# Crystals of space group Ibam that contain sulfur: lattice parameter b and band gap

We calculated the lattice parameter b and band gap of 8 crystals of space group Ibam that contain sulfur. The method was PBEsol, and the runs were done in VASP.

```json
[
  {"crystal": "Na2ZnS2", "b (Å)": 11.1151, "band gap (eV)": 2.40},
  {"crystal": "Li2Tl2SnS4", "b (Å)": 10.9936, "band gap (eV)": 1.71},
  {"crystal": "NaAg3S2", "b (Å)": 12.2658, "band gap (eV)": 1.52},
  {"crystal": "Cs2MnS2", "b (Å)": 13.7294, "band gap (eV)": 0.99},
  {"crystal": "Tl2Ag2SnS4", "b (Å)": 11.5188, "band gap (eV)": 0.97},
  {"crystal": "Tl2Au2SnS4", "b (Å)": 11.3755, "band gap (eV)": 0.84},
  {"crystal": "Cs2CoS2", "b (Å)": 13.6586, "band gap (eV)": 0.00},
  {"crystal": "Cs2CrS2", "b (Å)": 13.8363, "band gap (eV)": 0.00}
]
```

Cs2CrS2 has the largest lattice parameter b here, 13.8363 Å. Li2Tl2SnS4 has the smallest, 10.9936 Å. Now compare the lattice parameter b with the band gap. Crystals whose lattice parameter b is larger mostly have a smaller band gap. This is a tendency, not a strict rule. Not every pair follows this. For NaAg3S2, the lattice parameter b is 12.2658 Å, above the 11.3755 Å of Tl2Au2SnS4. But the band gap of NaAg3S2 is 1.52 eV, which is larger than the 0.84 eV of Tl2Au2SnS4. Compare Cs2MnS2 and Cs2CrS2. Their lattice parameter b is nearly the same, 13.7294 Å and 13.8363 Å. Their band gap is clearly different, 0.99 eV and 0.00 eV.

We should keep in mind that not all of these crystals may be makeable. Calculations of this kind cannot show that. Some exist only on paper.